## Calculated gap between filled and empty levels and maximum atomic spin moment for point defects in crystals that contain oxygen

I calculated the gap between filled and empty levels and maximum atomic spin moment of 12 point defects in crystals that contain oxygen with HSE06+D3(BJ)-ATM, using the unnamed plane-wave code, and the table lists the results. The structures used here had been relaxed beforehand with PBEsol, not with the method of the calculations themselves.

```
crystal,crystal structure,defect,gap between filled and empty levels (eV),max. spin moment of an atom (μB)
La2SeO2,P-3m1,"Eu-doped, cell of 30 atoms",1.258,5.93
AlGa3O6,Cm,"Ga vacancy (site 3 of 3), cell of 29 atoms",1.321,0.77
SnO2,Pbca,"Sn vacancy, cell of 47 atoms",0.757,0.75
Zn2CuAs2O8,P-1,"Sn-doped, cell of 26 atoms",1.246,0.74
TaVAl2O8,Cm,"O vacancy (site 5 of 8), cell of 35 atoms",2.252,0.71
LaScO3,Pnma,"La vacancy, cell of 39 atoms",0.188,0.61
SrTiGeO5,P2_1/c,"O vacancy (site 4 of 5), cell of 31 atoms",0.438,0.60
Ba2TaAlO6,Fm-3m,"Ta vacancy, cell of 39 atoms",0.000,0.54
HfSiO4,Cmmm,12.5% P,0.755,0.35
Si2CO6,C2,16.7% B,0.806,0.22
AlGaCu2O4,C2/m,"Cd-doped, +2.4% biaxial strain in the (10-10) plane, cell of 32 atoms",0.000,0.19
ZnO,rock salt,"Zn vacancy, cell of 53 atoms",0.000,0.15
```

I see a general tendency for the gap between filled and empty levels to be larger in crystals whose maximum atomic spin moment is larger. The La vacancy in LaScO3 has a larger maximum atomic spin moment than Si2CO6 with 16.7% B (0.61 μB against 0.22 μB), yet its gap between filled and empty levels is smaller: 0.188 eV against 0.806 eV. Another case that does not fit is Eu-doped La2SeO2 compared with the O vacancy in TaVAl2O8. With 5.93 μB against 0.71 μB, Eu-doped La2SeO2 has the larger maximum atomic spin moment, and still its gap between filled and empty levels of 1.258 eV is smaller than the 2.252 eV I obtain for the O vacancy in TaVAl2O8.